## Computed density of states near the Fermi level and work function for films with (110) faces

This table covers 13 films with (110) faces. The density of states near the Fermi level and work function shown for each were computed with LDA, and the runs were done in SIESTA. Structure relaxation had been done separately, with PBE.

\begin{tabular}{lrrrr}
\hline
crystal & crystal structure & film & DOS within 0.2 eV of the Fermi level (states/eV per atom) & work function (eV) \\
\hline
ZrHfN2(110) & P4/mmm & 9.1 Å & 0.38 & 2.341 \\
Zr2HfCN2(110) & I4mm & 4.6 Å & 0.36 & 2.608 \\
Na2CdPb(110) & F-43m & 8.0 Å & 0.50 & 2.818 \\
TiN(110) & rock salt & 10.5 Å & 0.47 & 3.186 \\
HfTiCN(110) & P4/mmm & 6.8 Å & 0.29 & 3.348 \\
HfTi3(110) & P4/mmm & 10.6 Å & 1.92 & 3.523 \\
InSn(110) & P4/mmm & 4.7 Å & 0.69 & 4.339 \\
Mn2RuSi(110) & F-43m & 4.1 Å & 0.92 & 4.353 \\
MnFeNi2(110) & P4/mmm & 7.4 Å & 0.97 & 4.410 \\
Fe2NiNO(110) & I4mm & 5.9 Å & 0.99 & 4.579 \\
Fe3Co2Pt(110) & P4/mmm & 7.8 Å & 0.92 & 4.836 \\
AlCo(110) & CsCl type & 10.1 Å & 0.62 & 4.908 \\
NiCuIrRu(110) & Pmm2 & 6.5 Å & 1.25 & 5.368 \\
\hline
\end{tabular}

Of all the crystals listed, NiCuIrRu(110) has the largest work function (5.368 eV) and ZrHfN2(110) the smallest (2.341 eV). If you sort the crystals by work function, the density of states near the Fermi level mostly increases along with it, though a few crystals break the pattern.

The trend does not hold for AlCo(110) and HfTi3(110). With 4.908 eV against 3.523 eV, AlCo(110) has the larger work function, and still its density of states near the Fermi level, at 0.62 states/eV per atom, is lower than that of HfTi3(110), at 1.92 states/eV per atom. If we split the table, the 4 crystals that contain hafnium come to a mean work function of 2.955 eV, compared with 4.311 eV for the remaining ones.